Crystals that contain titanium: volume per atom and density

Below are calculated values of the volume per atom and density for 12 crystals that contain titanium. The method throughout was PBE+D3(BJ)-ATM, run in the unnamed code. The column of mean atomic mass comes from the chemical formula, not from the calculations.

```
crystal      structure  mean atomic mass (u)  volume per atom (Å³)  density (g/cm³)
TiWO4             Cmmm                    49                 10.90            7.507
TiO2          P4_2/mnm                    27                 10.48            4.217
TiO2            rutile                    27                 10.48            4.217
HfTi4RuC2N4         C2                    46                 10.01            7.614
Ti2RuCN2          Imm2                    39                  9.77            6.711
HfTi2CN2          Imm2                    52                 10.39            8.372
ZrTiSe2S2         P3m1                    60                 21.46            4.657
TiN          rock salt                    31                  9.36            5.491
TiSiO4          P2_1/c                    23                  9.14            4.236
ZrTiO4          P4/mmm                    34                 10.15            5.535
TiWO4          P-42_1m                    49                 10.96            7.468
Ba2HfTiO6         Pmm2                    60                 13.89            7.139
```

The volume per atom is largest for ZrTiSe2S2 (21.46 Å³) and smallest for TiSiO4 (9.14 Å³). Taken across the table, the crystals with the larger volume per atom mostly show the higher mean atomic mass too. Compare TiO2 (P4_2/mnm) and HfTi4RuC2N4. Although TiO2 (P4_2/mnm) has the larger volume per atom (10.48 Å³, with 10.01 Å³ for HfTi4RuC2N4), its mean atomic mass is lower, at 27 u against 46 u. Likewise for TiO2 (rutile) and Ti2RuCN2, where TiO2 (rutile) has the larger volume per atom of the two at 10.48 Å³ (against 9.77 Å³ for Ti2RuCN2) but a mean atomic mass of 27 u, which is lower than the 39 u found for Ti2RuCN2.